Crystals of space group Pm: mean nearest-neighbour distance, shear modulus and bulk modulus

For 13 crystals of space group Pm, the mean nearest-neighbour distance, shear modulus and bulk modulus given here were computed at the SevenNet-0 level using SevenNet.

| crystal | mean nearest-neighbour distance (Å) | shear modulus (GPa) | bulk modulus (GPa) |
|---|---|---|---|
| ZrSi2GeO8 | 1.849 | 122.26 | 238.19 |
| TiSi2SnO8 | 1.863 | 121.66 | 238.90 |
| TaNbV2O8 | 1.943 | 52.64 | 126.75 |
| MnCo3B4 | 1.961 | 91.24 | 293.87 |
| Mg6ZnCd3O10 | 2.165 | 61.69 | 149.19 |
| Co3Ni4PtSi4 | 2.324 | 42.45 | 189.81 |
| CoPdSi | 2.330 | 42.67 | 188.22 |
| Ni6Si5Ge | 2.351 | 32.73 | 170.40 |
| CoPdPt6Si8 | 2.410 | 32.39 | 161.19 |
| MgZn4Hg3S8 | 2.416 | 20.23 | 56.06 |
| NiPt5Si5Ge | 2.429 | 17.02 | 122.68 |
| Be7HgTe8 | 2.465 | 16.03 | 52.34 |
| TiNb2Al5Co4 | 2.565 | 46.00 | 151.57 |

The mean nearest-neighbour distances range from 1.849 Å for ZrSi2GeO8 to 2.565 Å for TiNb2Al5Co4. The mean nearest-neighbour distances and shear moduli broadly run against each other: where the mean nearest-neighbour distance is larger, the shear modulus is mostly lower. One departure concerns TiNb2Al5Co4 and CoPdPt6Si8. The mean nearest-neighbour distance is 2.565 Å for TiNb2Al5Co4 and 2.410 Å for CoPdPt6Si8, while the shear modulus is 46.00 GPa and 32.39 GPa respectively, so the shear modulus of TiNb2Al5Co4 is higher despite the larger mean nearest-neighbour distance. Whether all of these crystals can actually be made is not shown by such calculations, and some are known only on paper.